## Values of band gaps for crystals of space group R3m

In the following table, 10 crystals of space group R3m are compared by their band gaps, as calculated with LAK in VASP 6.6.1. Before these calculations, all structures had been relaxed using HSE06. The mean atomic mass is not a calculated result but follows directly from the chemical formula.

<table>
<tr><th>crystal</th><th>mean atomic mass (u)</th><th>band gap (eV)</th></tr>
<tr><td>AlBN2</td><td>16.45</td><td>4.2</td></tr>
<tr><td>CuCSN</td><td>30.41</td><td>2.5</td></tr>
<tr><td>AgCSN</td><td>41.49</td><td>2.5</td></tr>
<tr><td>ZnS</td><td>48.72</td><td>3.1</td></tr>
<tr><td>ZnAl4As4Se</td><td>55.20</td><td>2.2</td></tr>
<tr><td>ZnAlAsSe</td><td>61.56</td><td>2.5</td></tr>
<tr><td>Al4HgAs4Se</td><td>68.72</td><td>1.9</td></tr>
<tr><td>AlCdAsSe</td><td>73.32</td><td>2.0</td></tr>
<tr><td>Cd4HgTe4Se</td><td>123.96</td><td>0.5</td></tr>
<tr><td>BeHg2PbTe4</td><td>140.97</td><td>0.3</td></tr>
</table>

The largest band gap belongs to AlBN2 (4.2 eV), the smallest to BeHg2PbTe4 (0.3 eV). There is a general tendency for the mean atomic mass to be lower when the band gap is larger.

The tendency does not hold for ZnS and CuCSN: ZnS has the larger band gap of the two, 3.1 eV against 2.5 eV, but its mean atomic mass, 48.72 u, is higher than that of CuCSN, 30.41 u. The 3 crystals that contain mercury have a mean band gap of 0.9 eV, compared with 2.7 eV for the rest.